The density of states near the Fermi level and Fermi velocity of crystals of the NiAs type

The table brings together 7 crystals of the NiAs type and their density of states near the Fermi level and Fermi velocity, every figure the result of a calculation with rSCAN, run in VASP. Before any of these values were calculated, the structures were relaxed using r2SCAN.

| crystal | DOS within 0.2 eV of the Fermi level (states/eV per atom) | mean Fermi velocity (×10⁵ m/s) |
|---|---|---|
| CoNi | 0.991 | 3.46 |
| MnP | 0.553 | 4.38 |
| CoCu | 0.536 | 5.03 |
| MoN | 0.460 | 7.06 |
| MnAs | 0.412 | 5.60 |
| MnSb | 0.407 | 5.76 |
| MnBi | 0.365 | 6.83 |

For density of states near the Fermi level, CoNi sits at the upper end of the table with 0.991 states/eV per atom and MnBi at the lower end with 0.365 states/eV per atom. Where the density of states near the Fermi level is higher, the Fermi velocity is usually lower. The trend is not without exceptions. The density of states near the Fermi level of MoN is higher than that of MnSb, 0.460 states/eV per atom compared with 0.407 states/eV per atom, but the Fermi velocity of MoN is higher: 7.06 ×10⁵ m/s against 5.76 ×10⁵ m/s. The 4 crystals that contain manganese have a mean density of states near the Fermi level of 0.434 states/eV per atom, against 0.662 states/eV per atom for the rest. Where only one element changes, going down a group of the periodic table, the density of states near the Fermi level drops each time (MnP 0.553 states/eV per atom, MnAs 0.412 states/eV per atom, MnSb 0.407 states/eV per atom, MnBi 0.365 states/eV per atom).